### Summary of density, minimum direct gap and mean nearest-neighbour distance for crystals that contain gallium

The table below gives the calculated density, minimum direct gap and mean nearest-neighbour distance of 7 crystals that contain gallium, obtained with LDA in VASP 6.6.1.

| crystal | density (g/cm³) | minimum direct gap (eV) | mean nearest-neighbour distance (Å) |
|---|---|---|---|
| AlGa3P4 (Cm) | 3.78 | 1.4 | 2.338 |
| ScGaN2 (Pna2_1) | 4.80 | 3.2 | 1.961 |
| Ga3AlN4 (P-43m) | 5.57 | 2.5 | 1.901 |
| GaB2AsN2 (Cm) | 5.48 | 0.9 | 1.708 |
| La2AlGaO6 (C2/m) | 7.13 | 4.0 | 1.993 |
| Al4GaSb5 (Imm2) | 4.56 | 1.1 | 2.643 |
| GaInN2 (R-3m) | 8.24 | 0.6 | 2.171 |

In this table there is no clear relation between minimum direct gap and mean nearest-neighbour distance. At the top end, La2AlGaO6 reaches a minimum direct gap of 4.0 eV, and at the bottom end GaInN2 has 0.6 eV. As is usual with LDA, volumes come out a little small and densities a little high.